Calculated volume per atom, electron–phonon coupling constant and basal-plane product of resistivity and mean free path of crystals of two elements

For 7 crystals of two elements, the volume per atom, electron–phonon coupling constant and basal-plane product of resistivity and mean free path were calculated with r2SCAN using the unnamed plane-wave code and are given below.

\begin{tabular}{lrrr}
\hline
crystal & volume per atom (Å³) & electron–phonon coupling λ & basal-plane product of resistivity and mean free path (×10⁻¹⁶ Ω m²) \\
\hline
Cu3Pd (I4/mmm) & 12.39 & 0.106 & 9.22 \\
AuPd (P4/mmm) & 16.16 & 0.127 & 8.68 \\
Cu2Ag (I4/mmm) & 13.45 & 0.166 & 7.53 \\
LuAu2 (I4/mmm) & 19.80 & 0.184 & 16.62 \\
CaPt5 (P6/mmm) & 18.13 & 0.364 & 14.77 \\
Al2Ir (P4/mmm) & 16.93 & 0.437 & 10.67 \\
CuIr (WC type) & 13.18 & 0.551 & 5.87 \\
\hline
\end{tabular}

The basal-plane product of resistivity and mean free path spans from 5.87 ×10⁻¹⁶ Ω m² for CuIr to 16.62 ×10⁻¹⁶ Ω m² for LuAu2. In most cases, the basal-plane product of resistivity and mean free path is larger where the volume per atom is larger.

The trend does not hold for Cu2Ag and Cu3Pd. Although the volume per atom of Cu2Ag is larger (13.45 Å³ versus 12.39 Å³), its basal-plane product of resistivity and mean free path, 7.53 ×10⁻¹⁶ Ω m², is smaller than that of Cu3Pd, 9.22 ×10⁻¹⁶ Ω m². Crystals that contain copper, 3 in number, average 7.54 ×10⁻¹⁶ Ω m² in basal-plane product of resistivity and mean free path, while the rest average 12.69 ×10⁻¹⁶ Ω m².